## Crystals of space group R3m, elastic constant C13 and elastic constant C33

The table gives elastic constant C13 and elastic constant C33 for 13 crystals of space group R3m, calculated with PET-MAD-S 1.6 in UPET.

| crystal | C13 (GPa) | C33 (GPa) |
|---|---|---|
| LiSbS2 | 11.6 | 28 |
| AgBiTe2 | 19.1 | 39 |
| Hg5Te2Se2S | 29.6 | 73 |
| TiVC | 93.9 | 274 |
| HfMoSiC | 145.0 | 333 |
| Ba3TiMoO8 | 52.2 | 167 |
| SnPbBiAs | 21.2 | 29 |
| ScBN2 | 129.6 | 522 |
| Al3B2As2N3 | 11.1 | 195 |
| Al5Sb2P3 | 35.4 | 138 |
| SiGe2Pb | 32.7 | 109 |
| CdSiAs2 | 37.2 | 115 |
| Ge4Te3SeS4 | 18.5 | 38 |

Where the elastic constant C13 is higher, the elastic constant C33 is mostly higher too. Hg5Te2Se2S and Al3B2As2N3 go against this tendency. The elastic constant C13 of Hg5Te2Se2S is 29.6 GPa and that of Al3B2As2N3 is 11.1 GPa, but the elastic constant C33 of Hg5Te2Se2S, 73 GPa, is lower than that of Al3B2As2N3, 195 GPa. HfMoSiC has the highest elastic constant C13 in the table, 145.0 GPa. The lowest belongs to Al3B2As2N3, with 11.1 GPa.